This table holds calculated minimum direct gaps for 8 crystals of space group C2/m. The method is vdW-DF-cx, the program SIESTA. The structures were relaxed beforehand with PBE. The mean atomic mass follows directly from each formula.

\begin{tabular}{lrr}
\hline
crystal & minimum direct gap (eV) & mean atomic mass (u) \\
\hline
Al2O3 & 4.558 & 20.39 \\
AlGaO3 & 3.005 & 28.94 \\
Sr4NbAlO8 & 2.542 & 42.74 \\
Hf2In2O7 & 2.532 & 63.51 \\
AlInO3 & 1.867 & 37.96 \\
Sc2AlInN4 & 1.834 & 35.97 \\
RbKLa2Te4 & 1.752 & 114.10 \\
AgPS3 & 1.709 & 47.00 \\
\hline
\end{tabular}

Of all entries, Al2O3 has the largest minimum direct gap (4.558 eV) and AgPS3 the smallest (1.709 eV). Mean atomic mass and minimum direct gap tend to move in opposite directions, a higher mean atomic mass mostly paired with a smaller minimum direct gap. Exceptions exist. For Sr4NbAlO8, the mean atomic mass is 42.74 u and the minimum direct gap 2.542 eV, for Sc2AlInN4 they are 35.97 u and 1.834 eV, so the mean atomic mass of Sr4NbAlO8 is higher while its minimum direct gap is larger. For the 5 crystals that contain oxygen, the mean minimum direct gap is 2.901 eV. For the rest it is 1.765 eV.